Table of point defects in crystals that contain silicon with their change in volume per atom, maximum gap near the Fermi level and distance to the site's neighbours

Below you'll find change in volume per atom, maximum gap near the Fermi level and distance to the site's neighbours for 7 point defects in crystals that contain silicon. These are calculated values (PBEsol, run in VASP 6.6.1).

| crystal | crystal structure | defect | change in volume (%) | max. gap near the Fermi level (eV) | mean distance to neighbours (Å) |
|---|---|---|---|---|---|
| Si5GeN8 | Pm | 20% Al | 3.35 | 3.8 | 1.82 |
| Si2GeSnO8 | Immm | 16.7% Al | 1.24 | 2.5 | 1.91 |
| Si4GeSnN8 | Pm | 4.17% S | 1.83 | 2.2 | 2.26 |
| HfSi4GeN8 | F-43m | 12.5% O | 1.68 | 2.0 | 2.02 |
| Si3GeC4 | P3m1 | 8.33% In | 3.04 | 1.6 | 2.12 |
| SiC | P6_3mc | N-doped, cell of 48 atoms | -0.47 | 1.3 | 1.92 |
| Si2Ge3Sn | Cm | 25% Al | 1.48 | 0.3 | 2.50 |

There is a general tendency for the distance to the site's neighbours to be smaller where the maximum gap near the Fermi level is larger, with some exceptions. A case that breaks the pattern is Si4GeSnN8 with 4.17% S. Its maximum gap near the Fermi level is larger than that of N-doped SiC (2.2 eV vs. 1.3 eV), and still its distance to the site's neighbours is larger, 2.26 Å against 1.92 Å for N-doped SiC.